## Computed transverse speed of sound and Young's modulus for crystals of space group Pmm2 that contain platinum

Here we collect transverse speed of sound and Young's modulus of 6 crystals of space group Pmm2 that contain platinum, each value calculated with SevenNet-l3i5 using SevenNet.

\begin{tabular}{lrr}
\hline
crystal & transverse speed of sound (km/s) & Young's modulus (GPa) \\
\hline
ZnCoPdPt & 1.8 & 105 \\
PtIrW2 & 1.7 & 158 \\
Fe3CoNi5Pt3 & 2.4 & 183 \\
FeNi2Pt & 2.4 & 191 \\
MnCoPd3Pt3 & 2.3 & 198 \\
MnCoNiPt & 2.7 & 223 \\
\hline
\end{tabular}

The Young's modulus and the transverse speed of sound tend to rise together here: a higher Young's modulus usually comes with a higher transverse speed of sound. Not every pair follows the pattern. For MnCoPd3Pt3 and Fe3CoNi5Pt3, the Young's moduli are 198 GPa and 183 GPa, so MnCoPd3Pt3 has the higher Young's modulus, yet the transverse speeds of sound are 2.3 km/s and 2.4 km/s, and the transverse speed of sound of MnCoPd3Pt3 is the lower one. We split the table: 3 crystals contain nickel and average 199 GPa for the Young's modulus, the remaining ones 154 GPa. MnCoNiPt has the highest Young's modulus in the table, at 223 GPa, and ZnCoPdPt the lowest, at 105 GPa.